For 14 crystals that contain aluminium, the formation energy and volume per atom were calculated with PBEsol using GPAW 26.7.0, and the results are collected below. Keep in mind that the mean atomic mass comes straight from the formula, not from the calculations.

```
crystal	formation energy (eV/atom)	mean atomic mass (u)	volume per atom (Å³)
YAlO3 (R-3c)	-3.39	32.78	10.090
CrAl2B2 (Imm2)	0.09	25.52	11.423
Sc2AlBiO6 (R3)	-2.78	42.19	11.473
Al2CoNi (P2_1)	-0.52	42.90	11.947
Ti3Nb3Al2C4 (P3m1)	-0.75	43.69	12.734
AlRh (P3m1)	-0.36	64.95	14.346
Al3CuIrMo3 (P3m1)	-0.08	78.07	15.445
Al4CuRu (P2_1/m)	-0.23	45.42	16.041
TiNbAl2 (Heusler)	-0.15	48.68	16.083
GaAlAs2 (P4/mmm)	-0.14	61.64	18.487
Al2TeC (R3m)	0.08	48.39	18.966
AlGa2InSbAs3 (Cm)	-0.25	78.47	25.572
CsRbAl2BrCl5 (Imm2)	-1.53	52.95	28.220
AlInTe3 (R-3)	-0.28	104.92	28.957
```

AlInTe3 has the largest volume per atom in the table, at 28.957 Å³, and YAlO3 the smallest, at 10.090 Å³. In general, where the volume per atom is larger, the mean atomic mass is higher too, with some exceptions. Al2TeC and AlRh go against this: Al2TeC has a volume per atom of 18.966 Å³ and AlRh one of 14.346 Å³, but the mean atomic mass is 48.39 u for Al2TeC and 64.95 u for AlRh, so that of Al2TeC is lower. The same break in the trend shows up for CsRbAl2BrCl5 and Al3CuIrMo3. Although CsRbAl2BrCl5 has the larger volume per atom of the two (28.220 Å³ versus 15.445 Å³), its mean atomic mass (52.95 u) is lower than that of Al3CuIrMo3 (78.07 u).

Keep in mind that these calculations say nothing about whether each crystal can be made. Some are known only from calculations.